This table reports the densities of states near the Fermi level of 12 crystals that contain silicon, calculated with RPBE using VASP. The geometries used here come from an earlier relaxation with PBEsol. The column of mean atomic masses is derived from the formulas rather than computed.

| crystal | structure | DOS within 0.2 eV of the Fermi level (states/eV per atom) | mean atomic mass (u) |
|---|---|---|---|
| Si3Sn5 | P3m1 | 0.14 | 84.7 |
| Si3C5 | P3m1 | 0.15 | 18.0 |
| ZrCuSiAs | P4/nmm | 0.18 | 64.4 |
| NiPtSiGe | Pm | 0.27 | 88.6 |
| TiNbSi4 | Amm2 | 0.41 | 42.2 |
| TiPdSi2 | Pmc2_1 | 0.43 | 52.6 |
| TiPtSi2 | Pmn2_1 | 0.43 | 74.8 |
| CaSi | Cmcm | 0.44 | 34.1 |
| NbSi2C3 | P3m1 | 0.49 | 30.9 |
| Zr2Si | I4/mcm | 0.50 | 70.2 |
| TiVSi2 | Immm | 0.62 | 38.7 |
| ScHfSi | P6_3/mmc | 0.96 | 83.8 |

Of all entries, Si3Sn5 has the lowest density of states near the Fermi level at 0.14 states/eV per atom, whereas ScHfSi reaches 0.96 states/eV per atom, the highest density of states near the Fermi level listed. No clear relation between the mean atomic mass and the density of states near the Fermi level is apparent in this table. Despite nearly equal mean atomic mass (84.7 u for Si3Sn5, 83.8 u for ScHfSi), these two crystals differ clearly in density of states near the Fermi level (0.14 states/eV per atom and 0.96 states/eV per atom).